Below are 6 crystals that contain aluminium with their degree of spin polarisation near the Fermi level and density of states near the Fermi level. All values were calculated with r2SCAN+rVV10 in VASP 6.6.1.

<table>
<tr><th>crystal</th><th>degree of spin polarisation (%)</th><th>DOS within 0.2 eV of the Fermi level (states/eV per atom)</th></tr>
<tr><td>AlCo (WC type)</td><td>41</td><td>0.48</td></tr>
<tr><td>MnAl (P4/mmm)</td><td>47</td><td>0.51</td></tr>
<tr><td>Y2Al3Fe (R-3m)</td><td>18</td><td>0.74</td></tr>
<tr><td>Sc2Al3Fe (R-3m)</td><td>26</td><td>0.80</td></tr>
<tr><td>VAlO3 (cubic perovskite)</td><td>100</td><td>0.43</td></tr>
<tr><td>Lu2Al3Fe (R-3m)</td><td>19</td><td>0.68</td></tr>
</table>

The degree of spin polarisation near the Fermi level is highest for VAlO3, at 100 %, and lowest for Y2Al3Fe, at 18 %. On the whole, crystals with a higher degree of spin polarisation near the Fermi level have a lower density of states near the Fermi level, though not without exceptions.

There are exceptions, such as MnAl compared with AlCo. The degree of spin polarisation near the Fermi level is higher for MnAl, at 47 % rather than 41 %, and yet the density of states near the Fermi level is higher, at 0.51 states/eV per atom rather than 0.48 states/eV per atom. If you take the 3 crystals that contain iron, their mean degree of spin polarisation near the Fermi level comes to 21 %, against 63 % for the remainder.